The table holds calculated surface energy and mean nearest-neighbour distance. It covers 12 films with (100) faces that contain germanium. The calculations used CHGNet 0.3.0 in the chgnet package.

```
crystal           crystal structure    film  surface energy (J/m²)  mean nearest-neighbour distance (Å)
ThRu2Ge2(100)                I4/mmm   4.2 Å                   0.89                                2.568
GeSnO4(100)                 P-42_1m   9.2 Å                   0.75                                1.909
Co2SiGe(100)                   P2_1  13.6 Å                   0.74                                2.321
PtGe2(100)                     Pnnm   5.8 Å                   0.86                                2.458
Mn2SiGe(100)                   P2_1   4.6 Å                   0.89                                2.378
TiSiGe(100)                    C2/m  13.7 Å                   0.84                                2.574
CeCu2SiGe(100)                 I4mm   4.1 Å                   0.82                                2.516
Ni3IrSi2Ge2(100)               I4mm   4.6 Å                   0.53                                2.394
Pt2SiGe(100)                 Pmn2_1   5.5 Å                   0.71                                2.450
CaMn2Ge2(100)                I4/mmm   5.9 Å                   0.93                                2.575
Sc2GeTe4(100)                 I-4m2   5.8 Å                   0.14                                2.779
GeSn2C(100)                  Pmn2_1   3.9 Å                   0.58                                2.248
```

Sorting by mean nearest-neighbour distance gives no clear order in the surface energy. A close mean nearest-neighbour distance does not imply a close surface energy. For Mn2SiGe(100) the values are 2.378 Å and 0.89 J/m². For Ni3IrSi2Ge2(100) they are 2.394 Å and 0.53 J/m². The mean nearest-neighbour distance is largest for Sc2GeTe4(100), 2.779 Å, and smallest for GeSnO4(100), 1.909 Å.